**How films that contain aluminium compare in density of states near the Fermi level and work function**

For 8 films that contain aluminium, we calculated the density of states near the Fermi level and work function with optB88-vdW, using SIESTA, and gathered the results in the table. The structures themselves were not relaxed in these calculations. That step had been done earlier with PBE.

```
crystal         crystal structure                     film  DOS within 0.2 eV of the Fermi level (states/eV per atom)  work function (eV)
Al2Ni(010)                 P2_1/m                    7.0 Å                                                       0.53                 4.1
MnCrAlSb(001)                P2_1                    5.0 Å                                                       0.88                 4.2
AlGeAsSe(110)              P4/mmm                    8.2 Å                                                       0.26                 4.2
MnAl2Cu(110)               P4/mmm                    4.0 Å                                                       0.53                 4.3
Ti3Al2Mo5(010)                  –  12 Å, Al at the surface                                                       0.96                 4.4
Al2CoRh(110)               P4/mmm                    4.2 Å                                                       1.01                 4.6
AlNiAg(110)                  I4mm                    8.5 Å                                                       0.45                 4.6
AlNi2As(010)               Pmc2_1                   17.0 Å                                                       0.48                 4.8
```

Of all the crystals here, Al2CoRh(110) has the highest density of states near the Fermi level (1.01 states/eV per atom) and AlGeAsSe(110) the lowest (0.26 states/eV per atom). There is no clear trend linking work function and density of states near the Fermi level among these crystals. Split the table in two. The 3 crystals that contain nickel average 0.49 states/eV per atom in density of states near the Fermi level, the others 0.73 states/eV per atom.